## Computed substitution energy, change in volume per atom and distance to the site's neighbours of point defects in crystals that contain tin

Below are calculated substitution energy, change in volume per atom and distance to the site's neighbours for 13 point defects in crystals that contain tin. The calculations used PBE+D3(BJ) and ran in GPAW.

```json
[
  {"crystal": "Sn3Se2S4", "crystal structure": "P-3m1", "defect": "Nb-doped, cell of 36 atoms", "substitution energy (eV)": -0.991, "change in volume (%)": -1.069, "mean distance to neighbours (Å)": 2.49},
  {"crystal": "ZrSnS4", "crystal structure": "P3m1", "defect": "Ga-doped, cell of 24 atoms", "substitution energy (eV)": 0.832, "change in volume (%)": -3.177, "mean distance to neighbours (Å)": 2.50},
  {"crystal": "Sn2SeS3", "crystal structure": "P3m1", "defect": "Ti-doped, +1% biaxial strain in the (0001) plane, cell of 24 atoms", "substitution energy (eV)": -1.742, "change in volume (%)": -1.089, "mean distance to neighbours (Å)": 2.51},
  {"crystal": "GeSn3Se8", "crystal structure": "P-3m1", "defect": "V-doped, cell of 36 atoms", "substitution energy (eV)": -0.470, "change in volume (%)": -2.636, "mean distance to neighbours (Å)": 2.51},
  {"crystal": "ZrSn3Se8", "crystal structure": "P-3m1", "defect": "P-doped, cell of 36 atoms", "substitution energy (eV)": 1.418, "change in volume (%)": -1.353, "mean distance to neighbours (Å)": 2.60},
  {"crystal": "Sn4Se7S", "crystal structure": "Pm", "defect": "P-doped, cell of 24 atoms", "substitution energy (eV)": 1.640, "change in volume (%)": -3.355, "mean distance to neighbours (Å)": 2.62},
  {"crystal": "MoSnS4", "crystal structure": "P-6m2", "defect": "Bi-doped, cell of 24 atoms", "substitution energy (eV)": 1.408, "change in volume (%)": 1.301, "mean distance to neighbours (Å)": 2.66},
  {"crystal": "GeSnSe4", "crystal structure": "P-3m1", "defect": "In-doped, cell of 24 atoms", "substitution energy (eV)": 0.335, "change in volume (%)": -2.335, "mean distance to neighbours (Å)": 2.72},
  {"crystal": "TiSn3Se8", "crystal structure": "P-3m1", "defect": "In-doped, cell of 36 atoms", "substitution energy (eV)": 0.388, "change in volume (%)": -1.230, "mean distance to neighbours (Å)": 2.73},
  {"crystal": "TiSnSe4", "crystal structure": "P-3m1", "defect": "Sb-doped, cell of 24 atoms", "substitution energy (eV)": 1.574, "change in volume (%)": 2.630, "mean distance to neighbours (Å)": 2.74},
  {"crystal": "Sn3Se4S2", "crystal structure": "Cm", "defect": "Sb-doped, cell of 27 atoms", "substitution energy (eV)": 1.554, "change in volume (%)": -0.523, "mean distance to neighbours (Å)": 2.93},
  {"crystal": "Sn5Se9S", "crystal structure": "P3m1", "defect": "Sb-doped, cell of 45 atoms", "substitution energy (eV)": 1.559, "change in volume (%)": -0.539, "mean distance to neighbours (Å)": 2.94},
  {"crystal": "SnPb2I6", "crystal structure": "P3m1", "defect": "Bi-doped, cell of 36 atoms", "substitution energy (eV)": 1.811, "change in volume (%)": 0.370, "mean distance to neighbours (Å)": 3.19}
]
```

As a rule, the substitution energy goes up with the distance to the site's neighbours. It is a tendency, not a law. The tendency does not hold for In-doped GeSnSe4 and P-doped ZrSn3Se8. With 2.72 Å against 2.60 Å, In-doped GeSnSe4 has the larger distance to the site's neighbours, but with 0.335 eV against 1.418 eV, its substitution energy is lower. The defects are neutral. Their energies are for atoms exchanged with the pure elements.